The unnamed code was used to compute the effective electron mass, volume per atom and minimum direct gap of 9 crystals of four elements with r2SCAN+rVV10. The table collects the results.

| crystal | structure | electron mass (mₑ) | volume per atom (Å³) | minimum direct gap (eV) |
|---|---|---|---|---|
| GeBiSb3S7 | P3m1 | 0.24 | 23.901 | 0.6 |
| Y2ZnNiO6 | R-3 | 2.30 | 10.581 | 1.9 |
| YScInN3 | P3m1 | 0.49 | 12.768 | 2.4 |
| CuCNO | Cm | 1.35 | 12.485 | 2.8 |
| LaGaBi2O6 | R3 | 2.00 | 14.578 | 3.0 |
| CaSn2PbO6 | P4/mmm | 0.28 | 13.135 | 3.5 |
| Sr2SiN2Cl2 | C2/m | 0.46 | 22.376 | 3.6 |
| BaHf2PbO6 | P4/mmm | 0.80 | 14.220 | 4.0 |
| LiH3CO3 | Pna2_1 | 2.89 | 9.161 | 5.9 |

Crystals with a larger volume per atom mostly have a smaller effective electron mass. The rule is not strict, though. LaGaBi2O6 and YScInN3 go against the trend. The volume per atom is 14.578 Å³ for LaGaBi2O6 and 12.768 Å³ for YScInN3. But the effective electron mass is 2.00 mₑ for LaGaBi2O6 and 0.49 mₑ for YScInN3, so it is larger for LaGaBi2O6. The 6 crystals that contain oxygen have a mean effective electron mass of 1.60 mₑ. The others average 0.40 mₑ. At the top for effective electron mass stands LiH3CO3, with 2.89 mₑ. At the bottom stands GeBiSb3S7, with 0.24 mₑ.